# Table of minimum direct gap and effective hole mass for crystals that contain oxygen

Below are 8 crystals that contain oxygen. For each, the minimum direct gap and effective hole mass were calculated with LDA, using FLEUR MaX-R8.1. Before these calculations, all structures were relaxed with r2SCAN.

```
crystal           structure  minimum direct gap (eV)  hole mass (mₑ)
Ti2SnPbO6            P4/mmm                      1.0           0.353
PbTiO3     cubic perovskite                      1.6           0.423
TiO2               fluorite                      1.7           0.575
LaLuSc2O6             P-3m1                      3.0           1.876
HfO2               fluorite                      3.6           0.713
ZrO2               fluorite                      3.7           0.701
LaAlO3                 R-3c                      3.8           1.610
ThO2               fluorite                      4.4           1.213
```

The effective hole mass reaches its maximum for LaLuSc2O6 and its minimum for Ti2SnPbO6. The two values are 1.876 mₑ and 0.353 mₑ. A trend is visible. Crystals with a larger effective hole mass mostly show a larger minimum direct gap. Not every pair follows this. LaLuSc2O6 has an effective hole mass of 1.876 mₑ, and ZrO2 one of 0.701 mₑ. The minimum direct gap of LaLuSc2O6 is smaller, however, at 3.0 eV compared with 3.7 eV. We may divide the table into two groups. The 3 crystals that contain titanium have a mean effective hole mass of 0.450 mₑ. The others have one of 1.223 mₑ. Going down the group in the series TiO2 0.575 mₑ, ZrO2 0.701 mₑ, HfO2 0.713 mₑ, the effective hole mass rises steadily.